The table covers 6 point defects in crystals that contain aluminium. Their maximum gap near the Fermi level and maximum atomic spin moment were obtained from calculations with revPBE in GPAW. The structures used here come from an earlier relaxation with PBEsol.

\begin{tabular}{lrrrr}
\hline
crystal & crystal structure & defect & max. gap near the Fermi level (eV) & max. spin moment of an atom (μB) \\
\hline
YAl3O6 & R3 & Hf-doped, cell of 40 atoms & 4.7 & 0.485 \\
ScAl2GaO6 & Cm & Al vacancy (site 1 of 2), cell of 29 atoms & 3.6 & 0.455 \\
ScAlIn2O6 & R3 & In vacancy (site 2 of 2), cell of 39 atoms & 2.7 & 0.266 \\
AlN & Cmc2\_1 & 12.5\% Cd, +3\% biaxial strain in the (10-10) plane & 2.6 & 0.104 \\
Al4C3 & R-3m & Al vacancy (site 1 of 2), cell of 27 atoms & 0.5 & 0.091 \\
Al2InP3 & Imm2 & P vacancy (next to 3 Al and 1 In), cell of 29 atoms & 0.7 & 0.062 \\
\hline
\end{tabular}

- The largest maximum atomic spin moment belongs to Hf-doped YAl3O6 and the smallest maximum atomic spin moment to the P vacancy in Al2InP3.
- Where the maximum gap near the Fermi level is larger, the maximum atomic spin moment is usually larger too.
- Compare the P vacancy in Al2InP3 and the Al vacancy in Al4C3: maximum gap near the Fermi level 0.7 eV and 0.5 eV, maximum atomic spin moment 0.062 μB and 0.091 μB. Despite the larger maximum gap near the Fermi level, the P vacancy in Al2InP3 has the smaller maximum atomic spin moment.
- The 3 crystals that contain oxygen have a mean maximum atomic spin moment of 0.402 μB. For the others, the mean is 0.086 μB.